### Phosphorus-doped crystals, change in volume per atom, substitution energy and distance to the site's neighbours from calculation

Calculations with PBEsol in Quantum ESPRESSO 7.5 give the change in volume per atom, substitution energy and distance to the site's neighbours of the 15 phosphorus-doped crystals shown in the table.

```json
[
  {"crystal": "Si", "crystal structure": "diamond", "defect": "P-doped, cell of 32 atoms", "change in volume (%)": -0.866, "substitution energy (eV)": 0.108, "mean distance to neighbours (Å)": 2.3303},
  {"crystal": "SiGe3", "crystal structure": "P6_3mc", "defect": "P-doped, cell of 32 atoms", "change in volume (%)": -0.474, "substitution energy (eV)": 0.361, "mean distance to neighbours (Å)": 2.4135},
  {"crystal": "SiC", "crystal structure": "wurtzite", "defect": "P-doped, cell of 36 atoms", "change in volume (%)": -0.396, "substitution energy (eV)": 2.224, "mean distance to neighbours (Å)": 1.8278},
  {"crystal": "RuSi", "crystal structure": "P2_13", "defect": "P-doped, cell of 32 atoms", "change in volume (%)": 0.141, "substitution energy (eV)": 0.515, "mean distance to neighbours (Å)": 2.7065},
  {"crystal": "SiSn7", "crystal structure": "P-43m", "defect": "P-doped, cell of 32 atoms", "change in volume (%)": 0.625, "substitution energy (eV)": 0.100, "mean distance to neighbours (Å)": 2.6607},
  {"crystal": "SiGe5", "crystal structure": "P3m1", "defect": "P-doped, cell of 24 atoms", "change in volume (%)": 0.948, "substitution energy (eV)": 0.348, "mean distance to neighbours (Å)": 2.4352},
  {"crystal": "Ta2NbC3", "crystal structure": "I4/mmm", "defect": "P-doped, cell of 30 atoms", "change in volume (%)": 2.909, "substitution energy (eV)": 1.618, "mean distance to neighbours (Å)": 2.4070},
  {"crystal": "Ti2CN", "crystal structure": "R-3m", "defect": "P-doped, cell of 28 atoms", "change in volume (%)": 3.742, "substitution energy (eV)": 1.611, "mean distance to neighbours (Å)": 2.3038},
  {"crystal": "TiN", "crystal structure": "rock salt", "defect": "P-doped, cell of 32 atoms", "change in volume (%)": 3.886, "substitution energy (eV)": 4.303, "mean distance to neighbours (Å)": 2.2782},
  {"crystal": "NbSi2C3", "crystal structure": "P3m1", "defect": "P-doped, cell of 24 atoms", "change in volume (%)": 4.059, "substitution energy (eV)": -0.193, "mean distance to neighbours (Å)": 2.2465},
  {"crystal": "IrO2", "crystal structure": "P4_2/mnm", "defect": "P-doped, cell of 24 atoms", "change in volume (%)": 4.171, "substitution energy (eV)": 2.414, "mean distance to neighbours (Å)": 2.1091},
  {"crystal": "BaSr2Hf3O9", "crystal structure": "P4/mmm", "defect": "P-doped, cell of 30 atoms", "change in volume (%)": 4.293, "substitution energy (eV)": 7.253, "mean distance to neighbours (Å)": 2.5136},
  {"crystal": "Bi2SO2", "crystal structure": "I4/mmm", "defect": "P-doped, cell of 25 atoms", "change in volume (%)": 4.806, "substitution energy (eV)": 5.342, "mean distance to neighbours (Å)": 2.5867},
  {"crystal": "Cu2O", "crystal structure": "Pn-3m", "defect": "P-doped, cell of 24 atoms", "change in volume (%)": 5.804, "substitution energy (eV)": 2.335, "mean distance to neighbours (Å)": 2.1209},
  {"crystal": "BaSrTi2O6", "crystal structure": "Pmm2", "defect": "P-doped, cell of 30 atoms", "change in volume (%)": 6.501, "substitution energy (eV)": 7.583, "mean distance to neighbours (Å)": 2.3154}
]
```

Crystals with a higher substitution energy generally have a larger change in volume per atom. Although the substitution energy of P-doped SiC is higher than that of P-doped NbSi2C3 (2.224 eV against −0.193 eV), its change in volume per atom is smaller (−0.396 % against 4.059 %). The substitution energy ranges from −0.193 eV for P-doped NbSi2C3 to 7.583 eV for P-doped BaSrTi2O6.

All defects are neutral. Their energies are given for atoms exchanged with the pure elements.